Tabulated density, minimum optical phonon frequency and volume per atom of crystals of two elements

The table below lists the density, minimum optical phonon frequency and volume per atom of 8 crystals of two elements, as calculated with optB86b-vdW in VASP 6.6.1.

| crystal | density (g/cm³) | min. optical phonon at Γ (cm⁻¹) | volume per atom (Å³) |
|---|---|---|---|
| Na3Bi (P6_3/mmc) | 3.77 | 34 | 30.65 |
| PtTe2 (CdI2 type) | 9.95 | 102 | 25.05 |
| Na3As (P6_3/mmc) | 2.41 | 58 | 24.81 |
| HfW2 (cubic Laves) | 16.77 | 130 | 18.02 |
| MoS2 (P6_3/mmc) | 4.96 | 33 | 17.85 |
| NbGa2 (P6/mmm) | 8.07 | 77 | 15.93 |
| Pt2Si (antifluorite) | 14.85 | 158 | 15.59 |
| TaC (P6_3/mmc) | 12.24 | 172 | 13.09 |

- At 172 cm⁻¹, the minimum optical phonon frequency of TaC is the highest in this set. That of MoS2, at 33 cm⁻¹, is the lowest.
- As a rule, though not without exceptions, the crystals with the higher density are also those with the higher minimum optical phonon frequency.
- One exception is HfW2, compared with TaC. Although the density of HfW2 is higher (16.77 g/cm³ against 12.24 g/cm³), its minimum optical phonon frequency (130 cm⁻¹) is lower than that of TaC (172 cm⁻¹).
- A second exception is given by MoS2 and Na3As. Of the two, the higher density belongs to MoS2 (4.96 g/cm³, against 2.41 g/cm³ for Na3As), while its minimum optical phonon frequency of 33 cm⁻¹ is nonetheless lower than the 58 cm⁻¹ of Na3As.